Crystals that contain tin compared by band gaps

We use VASP to calculate, with LAK, the band gaps of 16 crystals that contain tin. The table collects the results. The calculations start from crystal structures that LDA has already relaxed. The column of mean atomic mass needs no calculation. We read it off the formula.

| crystal | structure | band gap (eV) | mean atomic mass (u) |
|---|---|---|---|
| CuAg2Sn | P2_1/m | 0.000 | 99.50 |
| Ge3Sn | R3m | 0.000 | 84.15 |
| AgAu2Sn | P-6m2 | 0.000 | 155.13 |
| CoNiSiSn | P4mm | 0.000 | 66.11 |
| Au5Sn | R32 | 0.000 | 183.93 |
| SiSnPb3 | R3m | 0.000 | 153.68 |
| GeSn | zinc blende | 0.279 | 95.67 |
| GeSn | wurtzite | 0.280 | 95.67 |
| SiGe4Sn3 | P-43m | 0.482 | 84.34 |
| SiGe2Sn | P-4m2 | 0.671 | 73.01 |
| Sn4SeS7 | R3m | 1.515 | 64.85 |
| SnO2 | rutile | 2.353 | 50.24 |
| Ba2TiSnO6 | P4/mmm | 2.510 | 53.72 |
| KLaSn2O6 | P4/mmm | 2.967 | 51.14 |
| SrCaSn2O6 | P4/mmm | 3.358 | 46.11 |
| HfSiGeSnO8 | P-1 | 3.369 | 43.83 |

If we take the 5 crystals that contain oxygen, their band gap averages 2.911 eV. The rest average 0.293 eV. On the whole, the crystals with the larger band gap have the lower mean atomic mass. The tendency fails for GeSn (wurtzite) against CoNiSiSn: the band gap of GeSn (wurtzite) is larger (0.280 eV versus 0.000 eV), and still its mean atomic mass is higher (95.67 u versus 66.11 u).